**Crystals that contain chlorine: volume per atom, effective hole mass and band gap**

The workflow computed volume per atom, effective hole mass and band gap for 7 crystals that contain chlorine. It used PW91 as the method and SIESTA as the program. The results are collected in the following table.

\begin{tabular}{lrrr}
\hline
crystal & volume per atom (Å³) & hole mass (mₑ) & band gap (eV) \\
\hline
MgCl2 (rutile) & 22.891 & 1.59 & 4.3 \\
Cs2HgPdICl5 (I4mm) & 33.548 & 0.63 & 1.0 \\
Na3ClO (Pm-3m) & 18.837 & 1.77 & 2.1 \\
Cs2SnPbBr3Cl3 (Pm) & 36.916 & 0.21 & 1.3 \\
Cs2Pb2Br3Cl3 (Amm2) & 37.506 & 0.28 & 2.0 \\
Cs2HgPdI3Cl3 (Fmm2) & 38.057 & 0.89 & 0.9 \\
Na6BrClO2 (Fm-3m) & 19.299 & 1.64 & 2.0 \\
\hline
\end{tabular}

As a rule, the volume per atom is smaller in crystals whose effective hole mass is larger. Compare Cs2HgPdI3Cl3 with Cs2SnPbBr3Cl3. The effective hole mass is 0.89 mₑ for Cs2HgPdI3Cl3 and 0.21 mₑ for Cs2SnPbBr3Cl3, so it is larger for Cs2HgPdI3Cl3. The volume per atom is 38.057 Å³ for Cs2HgPdI3Cl3 and 36.916 Å³ for Cs2SnPbBr3Cl3, which is larger for Cs2HgPdI3Cl3.

Measured band gaps are usually larger than those calculated with PW91.